Crystals that contain indium: shear modulus, density and transverse speed of sound

The data set covers 13 crystals that contain indium. For each of them it gives the shear modulus, density and transverse speed of sound, calculated with PBEsol using the unnamed plane-wave code.

```
crystal       structure  shear modulus (GPa)  density (g/cm³)  transverse speed of sound (km/s)
LiInW2O6          Fm-3m                95.44              8.1                              3.43
ScAl2In3N6           Cm                62.88              5.4                              3.40
ScIn3N4              Pm                49.38              6.1                              2.84
InAlSb2             R3m                24.49              5.0                              2.21
Ba2NbInO6        P4/mmm                83.14              6.7                              3.51
YIn4N5           I4/mmm               104.15              7.9                              3.63
In4Se3S              Pm                19.39              6.1                              1.79
GaInAg2TeSe3         P1                16.10              5.9                              1.66
In4SbP3              Cm                28.09              5.1                              2.35
Ga2InN3           P-3m1               121.48              7.9                              3.93
CuInS2            P-4m2                26.50              4.8                              2.34
AgInTe2           P-4m2                13.64              6.0                              1.51
InAgAu2            P3m1                19.57             14.0                              1.18
```

At the top end of the transverse speed of sound range stands Ga2InN3 with 3.93 km/s. The bottom end is InAgAu2 with 1.18 km/s. A higher shear modulus usually goes with a higher transverse speed of sound in this table, with some exceptions. Not every pair follows this. InAgAu2 has a higher shear modulus than GaInAg2TeSe3, 19.57 GPa against 16.10 GPa, yet its transverse speed of sound is lower: 1.18 km/s against 1.66 km/s.